Calculations with vdW-DF-cx in SIESTA 5.4.2 were carried out for 12 crystals that contain chlorine. The table gives the resulting density, volume per atom and band gap. Unlike the other columns, the mean atomic mass is not obtained from the calculations but from the composition.

\begin{tabular}{lrrrr}
\hline
crystal & mean atomic mass (u) & density (g/cm³) & volume per atom (Å³) & band gap (eV) \\
\hline
Ta4WN4Cl4 (P3m1) & 85.04 & 8.5 & 16.64 & 0.000 \\
AgCl (rock salt) & 71.66 & 5.7 & 20.93 & 1.044 \\
MnCl2 (C2/m) & 41.95 & 3.2 & 21.46 & 1.831 \\
CrCl3 (R-3) & 39.59 & 3.0 & 21.62 & 1.589 \\
LaCl3 (P6\_3/m) & 61.31 & 3.9 & 26.08 & 3.873 \\
NbSbCl8 (C2/m) & 49.83 & 3.1 & 26.95 & 0.000 \\
Cs2AgAsCl6 (Fm-3m) & 66.13 & 3.9 & 28.06 & 1.121 \\
RbCl (CsCl type) & 60.46 & 3.5 & 28.94 & 5.373 \\
CsRb3Cl4 (Im-3m) & 66.39 & 3.7 & 29.99 & 5.373 \\
YCl3 (C2/m) & 48.81 & 2.7 & 30.17 & 4.485 \\
Cs3RbCl4 (Im-3m) & 78.25 & 4.1 & 31.81 & 5.338 \\
CsCl (CsCl type) & 84.18 & 4.3 & 32.61 & 5.556 \\
\hline
\end{tabular}

CsCl shows the largest volume per atom, 32.61 Å³, whereas Ta4WN4Cl4 shows the smallest, 16.64 Å³. A larger band gap generally goes together with a larger volume per atom in this table. Comparing MnCl2 with NbSbCl8 gives a counterexample. The band gap is larger for MnCl2 (1.831 eV against 0.000 eV), while the volume per atom is smaller (21.46 Å³ against 26.95 Å³). Taking the 4 crystals that contain caesium as a group gives a mean volume per atom of 30.62 Å³, compared with 24.10 Å³ for the rest of the table.